### Results for manganese-doped crystals: substitution energy and change in volume per atom

For 8 manganese-doped crystals, the substitution energy and change in volume per atom were calculated with SevenNet-0 using SevenNet, and the results are collected in the table below.

| crystal | crystal structure | defect | substitution energy (eV) | change in volume (%) |
|---|---|---|---|---|
| RuB2 | Pmmn | Mn-doped, cell of 24 atoms | 0.4 | −1.5 |
| SiGe | zinc blende | Mn-doped, cell of 32 atoms | 1.4 | −0.2 |
| TaMoN2 | P-3m1 | Mn-doped, cell of 36 atoms | 0.6 | 0.1 |
| MoSi2 | Fmmm | Mn-doped, +0.75% biaxial strain in the (110) plane, cell of 27 atoms | 0.8 | −1.1 |
| CoNi3Si4 | Pm | Mn-doped, +2% biaxial strain in the (100) plane, cell of 32 atoms | 0.5 | 0.3 |
| Co3Mo | P6_3/mmc | Mn-doped, cell of 24 atoms | 0.3 | −0.8 |
| Mg2Pt | I4/mcm | Mn-doped, cell of 24 atoms | 1.0 | −0.9 |
| ZrV2 | cubic Laves | Mn-doped, cell of 24 atoms | −0.8 | −0.5 |

The substitution energy ranges from −0.8 eV for Mn-doped ZrV2 to 1.4 eV for Mn-doped SiGe. The substitution energy does not appear to follow the change in volume per atom in any consistent way here. The 3 crystals that contain silicon have a mean substitution energy of 0.9 eV, compared with 0.3 eV for the rest. Only neutral defects are considered, and atoms added or removed are exchanged with the pure elements.